# Computed maximum gap near the Fermi level and maximum atomic spin moment for a set of bismuth-doped crystals

The following table gives 10 bismuth-doped crystals together with their maximum gap near the Fermi level and maximum atomic spin moment, as obtained from r2SCAN calculations run in VASP 6.6.1. The structures themselves come from an earlier relaxation with PBEsol, not from the method used for the properties.

```
crystal,crystal structure,defect,max. gap near the Fermi level (eV),max. spin moment of an atom (μB)
Cd2TeSe,R3m,"Bi-doped, cell of 28 atoms",0.32,0.38
Zn2Cd3Se2S3,Cm,"Bi-doped, cell of 30 atoms",0.46,0.41
Cs4CdAsP,R3m,"Bi-doped, cell of 28 atoms",0.60,0.24
SbSe2,–,"Bi-doped, sheet, cell of 72 atoms",0.90,0.23
CdTe,zinc blende,"Bi-doped, cell of 32 atoms",0.92,0.18
Li2TiSiO5,P4/nmm,"Bi-doped, cell of 36 atoms",1.47,0.22
Si2GeSnO8,Pm,"Bi-doped, cell of 48 atoms",1.58,0.17
V2Pb3O8,C2,"Bi-doped, cell of 26 atoms",2.73,0.29
TiSiO4,F-43m,"Bi-doped, cell of 24 atoms",2.97,0.18
ZrO2,Ccce,"Bi-doped, +2% biaxial strain in the (110) plane, cell of 24 atoms",3.24,0.17
```

Bi-doped ZrO2 stands out with the largest maximum gap near the Fermi level in the table (3.24 eV), while the smallest maximum gap near the Fermi level belongs to Bi-doped Cd2TeSe (0.32 eV). A larger maximum atomic spin moment and a smaller maximum gap near the Fermi level tend to go together in these crystals, even if not every crystal fits the pattern. Not every pair follows this pattern. Compare Bi-doped V2Pb3O8 and Bi-doped CdTe: Bi-doped V2Pb3O8 has the larger maximum atomic spin moment, 0.29 μB to 0.18 μB, and still its maximum gap near the Fermi level, 2.73 eV, is larger than the 0.92 eV of Bi-doped CdTe. We see a further exception when Bi-doped TiSiO4 is compared with Bi-doped Si2GeSnO8. Here Bi-doped TiSiO4 has the larger maximum atomic spin moment, 0.18 μB against 0.17 μB for Bi-doped Si2GeSnO8. Its maximum gap near the Fermi level, however, is larger: 2.97 eV for Bi-doped TiSiO4 and 1.58 eV for Bi-doped Si2GeSnO8. It helps to split the table in two. Of the crystals, 5 contain oxygen, and their mean maximum gap near the Fermi level is 2.40 eV, whereas the other crystals have a mean of 0.64 eV.